I ran MACE-MPA-0 calculations in MACE for 8 crystals that contain tin. The table gives their formation energy, density and volume per atom. The mean atomic mass column comes straight from the formula, not from any calculation.

| crystal | formation energy (eV/atom) | mean atomic mass (u) | density (g/cm³) | volume per atom (Å³) |
|---|---|---|---|---|
| Si7Sn (Pm) | 0.0644 | 39 | 2.963 | 22.087 |
| Si12SnC3 (P3m1) | 0.2739 | 31 | 2.980 | 17.128 |
| CaCuSnO4 (I4mm) | −1.6804 | 41 | 5.575 | 12.183 |
| SnPbTeS (Pm) | −0.3832 | 121 | 6.204 | 32.494 |
| Sn3C (R3m) | 0.5415 | 92 | 6.406 | 23.856 |
| ZnSnO2 (R-3m) | −1.0912 | 54 | 6.773 | 13.244 |
| Hf3SnO8 (Amm2) | −3.1636 | 65 | 9.491 | 11.405 |
| CoAg2Sn (F-43m) | 0.2097 | 98 | 9.674 | 16.881 |

The highest formation energy belongs to Sn3C, with 0.5415 eV/atom. The lowest belongs to Hf3SnO8, with −3.1636 eV/atom. Crystals with a higher formation energy mostly have a larger volume per atom as well. It is a tendency, not a strict rule. Si12SnC3 and SnPbTeS go against this. Si12SnC3 has the higher formation energy, 0.2739 eV/atom against −0.3832 eV/atom. Yet its volume per atom is smaller, 17.128 Å³ against 32.494 Å³. The 3 crystals that contain oxygen have a mean formation energy of −1.9784 eV/atom. The others average 0.1413 eV/atom.